# Point defects in crystals that contain tin: maximum atomic spin moment and gap between filled and empty levels

The table holds calculated maximum atomic spin moment and gap between filled and empty levels. It covers 7 point defects in crystals that contain tin. The method is LAK, and the program is VASP. The structures used here come from an earlier relaxation with r2SCAN.

| crystal | crystal structure | defect | max. spin moment of an atom (μB) | gap between filled and empty levels (eV) |
|---|---|---|---|---|
| Ti3SnO8 | Immm | 12.5% N | 0.6 | 1.3 |
| KSn2Cl5 | I4/mcm | 12.5% In | 0.4 | 1.1 |
| Sn2SeO3 | R-3m | P-doped, cell of 24 atoms | 0.4 | 0.8 |
| BeSnAs2 | I-42d | As vacancy, cell of 31 atoms | 0.1 | 0.3 |
| TiCd2SnO6 | R3 | Cd vacancy (site 1 of 2), cell of 39 atoms | 0.4 | 0.1 |
| Ba2TiSnO6 | Fm-3m | 4.17% P | 0.3 | 0.0 |
| SnS2 | I-42d | Al-doped, cell of 30 atoms | 0.1 | 0.0 |

Crystals with a larger maximum atomic spin moment mostly have a larger gap between filled and empty levels as well. Ba2TiSnO6 with 4.17% P and the As vacancy in BeSnAs2 are one exception to this. The maximum atomic spin moment of Ba2TiSnO6 with 4.17% P is larger (0.3 μB against 0.1 μB). Its gap between filled and empty levels is smaller (0.0 eV against 0.3 eV).